Band gaps calculated for crystals that contain selenium

Using GPAW with GLLB-SC, we calculated the band gaps of 14 crystals that contain selenium. The table summarizes the values. Before these calculations, the structures were relaxed with PBE. Unlike the other columns, the mean atomic mass comes from the formula alone, not from the calculations.

```
crystal,structure,band gap (eV),mean atomic mass (u)
SrSnSe2,Imma,0.8,91.1
Zn2TeSe,R3m,1.0,84.3
Zn2TeSe,Pmn2_1,1.4,84.3
Zn2Pb4Te5Se,Pm,1.3,139.7
MgSeO4,Cmcm,5.7,27.9
Ge6Sn3Te3Se2S4,Cm,0.8,81.2
CdPbTeSe,R3m,0.5,131.5
MgPb2SeS2,Imm2,1.5,97.0
Mg2Zn2SeS3,Amm2,3.8,44.3
Te5Se,C2,0.6,119.5
ScSnSe2I,I-4m2,1.3,89.7
Cd3HgSeS3,P3m1,0.8,89.1
Mg3CdSe4,P-43m,3.6,62.7
Zn3Se2S,Imm2,2.4,64.4
```

At the upper end of the band gap values is MgSeO4, with 5.7 eV. At the lower end is CdPbTeSe, with 0.5 eV. The band gap and the mean atomic mass mostly move in opposite directions. A crystal with a larger band gap usually has a lower mean atomic mass. Compare MgPb2SeS2 and Ge6Sn3Te3Se2S4: the band gap is larger for MgPb2SeS2 (1.5 eV as opposed to 0.8 eV), yet the mean atomic mass of MgPb2SeS2 is higher, at 97.0 u against 81.2 u. Taking the 4 crystals that contain magnesium as one group, their mean band gap is 3.6 eV. The remaining crystals have a mean of 1.1 eV.